**Results for the formation energy and density of crystals that contain tungsten**

Using SIESTA and RPBE, we determined the formation energy and density of 10 crystals that contain tungsten. The table summarizes these results.

| crystal | formation energy (eV/atom) | density (g/cm³) |
|---|---|---|
| CoW (Pmma) | 0.095 | 15.1 |
| WSnO5 (Pmn2_1) | -1.589 | 6.0 |
| HfWO5 (Pmn2_1) | -2.524 | 7.1 |
| WMoO4 (Pnc2) | -1.776 | 8.4 |
| HfWO4 (Pnc2) | -2.363 | 9.7 |
| Ti3WO8 (Cmmm) | -2.622 | 5.7 |
| ZrWO4F2 (Pmmm) | -2.648 | 4.8 |
| Co6WMo (P-6m2) | -0.026 | 11.1 |
| ReW3 (Pm-3n) | 0.028 | 18.9 |
| Ta2WGe6 (C222) | -0.011 | 10.9 |

The highest formation energy in the table was found for CoW, at 0.095 eV/atom, and the lowest for ZrWO4F2, at -2.648 eV/atom. The data showed a general tendency for the density to be higher where the formation energy was higher. Against this tendency, the formation energy of WSnO5 (-1.589 eV/atom) exceeded that of HfWO4 (-2.363 eV/atom), while the density of WSnO5, at 6.0 g/cm³, was lower than that of HfWO4, at 9.7 g/cm³. A mean formation energy of -2.254 eV/atom was found for the 6 crystals that contain oxygen, and one of 0.022 eV/atom for the rest.

Calculations with RPBE generally overestimate volumes slightly, which leads to slightly low densities.